# Calculated density and volume per atom for crystals that contain platinum

For 6 crystals that contain platinum I calculated the density and volume per atom with r2SCAN, using VASP 6.6.1. The results are in the table. Unlike the other columns, the mean atomic mass follows directly from the formula.

| crystal | structure | density (g/cm³) | mean atomic mass (u) | volume per atom (Å³) |
|---|---|---|---|---|
| La3Pt3As4 | I-43d | 9.6 | 130.17 | 22.58 |
| SrPtSi3 | I4mm | 6.6 | 73.39 | 18.52 |
| CuAg6Pt7 | Amm2 | 15.6 | 148.31 | 15.80 |
| Hf2NiPt5Si8 | Pm | 10.6 | 100.98 | 15.79 |
| Pt3IrSi2Ge2 | Pm | 13.1 | 122.36 | 15.47 |
| GaPt3 | I4/mcm | 18.1 | 163.74 | 15.01 |

The volume per atom ranges from 15.01 Å³ for GaPt3 to 22.58 Å³ for La3Pt3As4. On the whole, the density is lower where the volume per atom is larger. One pair that does not fit is La3Pt3As4 (volume per atom 22.58 Å³, density 9.6 g/cm³) and SrPtSi3 (volume per atom 18.52 Å³, density 6.6 g/cm³). The volume per atom of La3Pt3As4 is larger, and still its density is higher. I checked why La3Pt3As4 beats SrPtSi3 in density when it has the larger volume per atom. Mean atomic mass is 130.17 u for La3Pt3As4 and 73.39 u for SrPtSi3, and density is mass over volume per atom, so the heavier atoms settle it. The volume per atom is almost equal for CuAg6Pt7 and Hf2NiPt5Si8, 15.80 Å³ against 15.79 Å³, yet the density differs clearly, 15.6 g/cm³ against 10.6 g/cm³.